## Computed minimum direct gaps for crystals of space group Cm

Using VASP 6.6.1 at the vdW-DF-cx level, I obtained the minimum direct gaps of 10 crystals of space group Cm, as listed below. The geometries come from a prior relaxation with PBE+D3(BJ). The column of mean atomic mass needs no calculation, since the formula determines it.

| crystal | mean atomic mass (u) | minimum direct gap (eV) |
|---|---|---|
| GaIn3Te2Se2 | 103.4 | 0.173 |
| Sc2BiSbTe2Se4 | 99.2 | 0.393 |
| W2Mo2Se7S | 95.4 | 1.225 |
| W2SeS3 | 90.5 | 1.470 |
| PtSn2Se4S2 | 90.3 | 0.868 |
| In3Se2S | 89.1 | 0.421 |
| BiSbS3 | 85.4 | 0.578 |
| InBi2SbS6 | 84.7 | 0.862 |
| Mo3SeS5 | 58.6 | 0.972 |
| Si2AsP | 40.5 | 0.738 |

I find the largest minimum direct gap for W2SeS3 (1.470 eV) and the smallest for GaIn3Te2Se2 (0.173 eV). In this table I find no clear relation between the minimum direct gap and the mean atomic mass.